A survey of crystals that contain nickel: computed formation energy and density

Calculations with the unnamed code at the r2SCAN+rVV10 level supply the formation energy and density of the 8 crystals that contain nickel assembled in the table.

| crystal | structure | formation energy (eV/atom) | density (g/cm³) |
|---|---|---|---|
| CrNi4 | I4/m | 0.0874 | 9.2 |
| Ni4Mo | I4/m | -0.0407 | 9.8 |
| ZrNi5 | F-43m | -0.2905 | 8.8 |
| LiNiSO | P3m1 | -1.0342 | 4.2 |
| BaSrNi2S6 | P-3m1 | -1.1563 | 4.3 |
| V3Ni | Pm-3n | -0.1690 | 7.1 |
| CoNi3Si4 | R3 | -0.4366 | 6.7 |
| Al3CoNiCu | Cmcm | -0.2878 | 6.0 |

In most of these crystals a higher formation energy is matched by a higher density, although this holds as a tendency rather than a rule. One departure from the trend concerns CrNi4 and Ni4Mo. Although the formation energy of CrNi4 is higher, at 0.0874 eV/atom compared with -0.0407 eV/atom, its density is lower, 9.2 g/cm³ against 9.8 g/cm³.

At one end of the range of densities stands Ni4Mo with 9.8 g/cm³, at the other LiNiSO with 4.2 g/cm³. Although the formation energies of ZrNi5 (-0.2905 eV/atom) and Al3CoNiCu (-0.2878 eV/atom) are almost equal, their densities differ markedly, at 8.8 g/cm³ and 6.0 g/cm³.